Minimum optical phonon frequency and density of crystals of space group P3m1, computed values

Listed here are 10 crystals of space group P3m1 together with their minimum optical phonon frequency and density, which were computed with PET-OMat-S+D3(BJ) using UPET.

```
crystal	min. optical phonon at Γ (cm⁻¹)	density (g/cm³)
TiSn2Se3S3	22.34	5.02
ZrHf2Se5S	22.47	6.76
Cd3HgSeS3	25.15	5.64
ZrPtS4	29.09	5.70
WMoTeS3	30.02	7.34
Be3HgSeS3	36.71	4.88
In3AsP2	39.79	5.02
GaInBP3	41.89	4.25
Ga2SiTe	46.57	4.80
ZnBeSe2	70.66	4.91
```

There is a general tendency for the density to be lower in crystals whose minimum optical phonon frequency is higher. This is not without exceptions. WMoTeS3, whose minimum optical phonon frequency of 30.02 cm⁻¹ is higher than that of TiSn2Se3S3 (22.34 cm⁻¹), has a density of 7.34 g/cm³, which is higher than the 5.02 g/cm³ of TiSn2Se3S3. ZnBeSe2 and GaInBP3 likewise depart from the tendency, since ZnBeSe2 has the higher minimum optical phonon frequency (70.66 cm⁻¹ versus 41.89 cm⁻¹) while its density of 4.91 g/cm³ is higher than the 4.25 g/cm³ found for GaInBP3. TiSn2Se3S3 and ZrHf2Se5S nearly match in minimum optical phonon frequency, at 22.34 cm⁻¹ and 22.47 cm⁻¹, but not in density, where they give 5.02 g/cm³ and 6.76 g/cm³.

The calculations do not establish that each of these crystals can be made, and some of them have so far existed only on paper.